Table of mean nearest-neighbour distance and ionisation energy for films that contain nitrogen

In the following table, 6 films that contain nitrogen are compared by their mean nearest-neighbour distance and ionisation energy, as calculated with PBEsol in VASP.

\begin{tabular}{lrrrr}
\hline
crystal & crystal structure & film & mean nearest-neighbour distance (Å) & ionisation energy (eV) \\
\hline
LuN(001) & rock salt & 14.1 Å & 2.29 & 3.376 \\
Sc5Al3B2N10(11-20) & – & 8 Å, B at the surface & 1.87 & 3.730 \\
Sc3Ga2N5(110) & I4/mmm & 8.8 Å & 2.12 & 3.946 \\
Sc2AlGaN4(11-20) & P3m1 & 8.3 Å & 1.94 & 4.430 \\
AlGa2N3(11-20) & P3m1 & 9.5 Å & 1.88 & 5.764 \\
GaAlN2(010) & Pmc2\_1 & 5.4 Å & 1.83 & 5.865 \\
\hline
\end{tabular}

The highest ionisation energy belongs to GaAlN2(010) (5.865 eV), the lowest to LuN(001) (3.376 eV). A higher ionisation energy tends to go with a smaller mean nearest-neighbour distance, although the relation is not strict.

The tendency does not hold for Sc2AlGaN4(11-20) and Sc5Al3B2N10(11-20): Sc2AlGaN4(11-20) has the higher ionisation energy of the two, 4.430 eV against 3.730 eV, but its mean nearest-neighbour distance, 1.94 Å, is larger than that of Sc5Al3B2N10(11-20), 1.87 Å. Taken as a group, the 3 crystals that contain scandium average 4.035 eV in ionisation energy. The others average 5.002 eV.